Point defects in crystals that contain yttrium: calculated maximum shift of a host atom and defect formation energy

What follows is a table of 12 point defects in crystals that contain yttrium with their maximum shift of a host atom and defect formation energy. None of the values is measured. All were calculated at the MACE-MPA-0 level using MACE 0.3.16.

| crystal | crystal structure | defect | max. shift of a host atom (Å) | defect formation energy (eV) |
|---|---|---|---|---|
| Y3Ti3Al2C2 | P4mm | Al vacancy (8-fold site), cell of 29 atoms | 0.423 | 2.2 |
| Y3TlP4 | Pm-3m | P vacancy (next to 6 Y), cell of 31 atoms | 0.114 | 2.6 |
| LiYAlSi2 | Imm2 | Al vacancy, cell of 34 atoms | 0.074 | 1.3 |
| YNbO4 | P2/c | Nb vacancy, cell of 23 atoms | 0.360 | 16.2 |
| Y2Sc2InN5 | C2/m | Sc-on-Y antisite, cell of 30 atoms | 0.077 | -0.4 |
| YSc4N5 | C2/m | N vacancy (next to 4 Sc and 2 Y), cell of 49 atoms | 0.156 | 2.8 |
| LiYAgP2 | Pmmm | Y-on-Li antisite, cell of 30 atoms | 0.288 | 0.5 |
| Y2Se2S | P-6m2 | Se-on-S antisite, −1% biaxial strain in the (0001) plane, cell of 35 atoms | 0.214 | 0.9 |
| LaYTa2O8 | P2 | Ta interstitial, cell of 25 atoms | 0.400 | 5.3 |
| LiYO2 | P2_1/c | O vacancy (4-fold site), cell of 31 atoms | 0.255 | 6.5 |
| Y2ScGaN4 | R3m | Y vacancy (site 2 of 2), cell of 31 atoms | 0.142 | 6.0 |
| YPt2 | cubic Laves | N interstitial, cell of 25 atoms | 0.456 | 1.0 |

No crystal in the table exceeds the N interstitial in YPt2 in maximum shift of a host atom, which reaches 0.456 Å there, and none falls below the Al vacancy in LiYAlSi2, at 0.074 Å. Between the defect formation energy and the maximum shift of a host atom there is no clear relation in this table. Grouping by whether they contain nitrogen, we find a mean maximum shift of a host atom of 0.125 Å for the 3 that do and 0.287 Å for those that do not.

All defects here are neutral. Their energies are given for atoms exchanged with the pure elements.